The table lists the density of states near the Fermi level and outward shift of the neighbours of 17 point defects in crystals that contain germanium. All values were calculated with PBE in the unnamed plane-wave code.

```
crystal      crystal structure                                                       defect  DOS within 0.4 eV of the Fermi level (states/eV per atom)  mean outward shift of neighbours (Å)
Si2GeC                  Pmn2_1                           Si-on-C antisite, cell of 32 atoms                                                        0.2                                 0.301
SiGe4SnPb2                Amm2                          Pb-on-Si antisite, cell of 32 atoms                                                        0.2                                 0.259
VWSi2Ge2                  Amm2                           Si-on-W antisite, cell of 36 atoms                                                        0.4                                 0.040
V2Mo8Si3Ge3                 C2  Ge-on-Si antisite (next to 2 Ge and 8 Mo), cell of 32 atoms                                                        0.6                                 0.029
Fe3Ge               Cu3Au type                          Ge-on-Fe antisite, cell of 32 atoms                                                        0.9                                 0.027
ScFeGe                   P-62m                                 Fe vacancy, cell of 26 atoms                                                        0.9                                 0.010
TiPdGe                   P-62m                                 Ti vacancy, cell of 26 atoms                                                        0.7                                 0.009
Pt8Si5Ge3                   Pm                   Si vacancy (site 1 of 4), cell of 31 atoms                                                        0.3                                −0.001
TaSi3Ge2C2                  Pm                    C vacancy (3-fold site), cell of 31 atoms                                                        0.2                                −0.006
Ti2SiGe                   P2/m                          Si-on-Ge antisite, cell of 24 atoms                                                        0.7                                −0.026
WMoSi2Ge2                 Cmmm                                 Ge vacancy, cell of 35 atoms                                                        0.3                                −0.061
WMoSi3Ge                  Amm2                                 Ge vacancy, cell of 35 atoms                                                        0.3                                −0.067
GeSn2C                     R3m                                 Ge vacancy, cell of 27 atoms                                                        0.2                                −0.360
Ge3Pb                    P-4m2         Ge vacancy (next to 2 Ge and 2 Pb), cell of 31 atoms                                                        0.3                                −0.395
GeSn                      Pmma                                 Sn vacancy, cell of 31 atoms                                                        0.3                                −0.466
SiGe2Pb                    R3m                                 Pb vacancy, cell of 27 atoms                                                        0.3                                −0.594
GePb2                    I-4m2                  Pb vacancy (next to 4 Ge), cell of 29 atoms                                                        0.5                                −0.935
```

Of all crystals in the table, the Si-on-C antisite in Si2GeC has the largest outward shift of the neighbours, at 0.301 Å. The smallest outward shift of the neighbours belongs to the Pb vacancy in GePb2, at −0.935 Å. In this table, knowing the density of states near the Fermi level of a crystal tells us little about its outward shift of the neighbours. The mean outward shift of the neighbours is −0.416 Å for the 4 crystals that contain lead. It is −0.044 Å for the others.